**Single layers: calculated band gap and effective electron mass**

The table that follows reports the band gap and effective electron mass of 14 single layers, each calculated with LDA in SIESTA. The crystal structures used here had been relaxed beforehand with a different method, PBE+D3(BJ).

| crystal | band gap (eV) | electron mass (mₑ) |
|---|---|---|
| Bi2Se3 | 0.9 | 0.105 |
| MnBi2Te4 | 0.6 | 0.801 |
| Sb2Te2Se | 0.7 | 0.101 |
| Pd3P2S8 | 1.8 | 1.711 |
| Hf2SeS3 | 0.7 | 0.365 |
| VReTeS3 | 0.8 | 0.542 |
| WMoS4 | 1.8 | 0.423 |
| GaIn3Se3S | 1.6 | 0.175 |
| HfS2 | 1.0 | 0.396 |
| BiSbS3 | 1.0 | 0.257 |
| MoSeS | 1.7 | 0.538 |
| GaInS2 | 2.0 | 0.205 |
| Sb2Se3 | 0.8 | 0.140 |
| GaSe | 2.0 | 0.145 |

Among these crystals, Pd3P2S8 has the largest effective electron mass at 1.711 mₑ, while Sb2Te2Se has the smallest at 0.101 mₑ. No clear connection between the band gap and the effective electron mass emerges from these values.